For 12 crystals that contain fluorine I ran optB88-vdW calculations in SIESTA. The table gives the resulting Young's modulus and band gap. The mean atomic mass column comes straight from the formula.

\begin{tabular}{lrrrr}
\hline
crystal & structure & Young's modulus (GPa) & band gap (eV) & mean atomic mass (u) \\
\hline
CdPbPF & P4/nmm & 53.0 & 0.664 & 92 \\
PbF2 & fluorite & 71.0 & 4.389 & 82 \\
HgF2 & fluorite & 34.6 & 1.247 & 80 \\
SrPbF4 & R-3m & 68.4 & 4.582 & 62 \\
Sr2NF & R-3m & 100.2 & 1.496 & 52 \\
CaCdPF & P4/nmm & 76.5 & 1.310 & 51 \\
BaSrF4 & R-3m & 80.4 & 6.559 & 50 \\
CdF2 & fluorite & 70.6 & 2.888 & 50 \\
InF3 & R-3c & 60.3 & 3.805 & 43 \\
SrF2 & fluorite & 88.4 & 6.729 & 42 \\
GaF3 & R-3c & 115.4 & 4.639 & 32 \\
AlF3 & R-3c & 133.0 & 7.833 & 21 \\
\hline
\end{tabular}

Crystals with a higher mean atomic mass mostly have a lower Young's modulus. Compare Sr2NF and InF3. The mean atomic mass of Sr2NF is higher (52 u against 43 u), but its Young's modulus, 100.2 GPa, is higher than that of InF3, 60.3 GPa. The Young's modulus is highest for AlF3, with 133.0 GPa, and lowest for HgF2, with 34.6 GPa.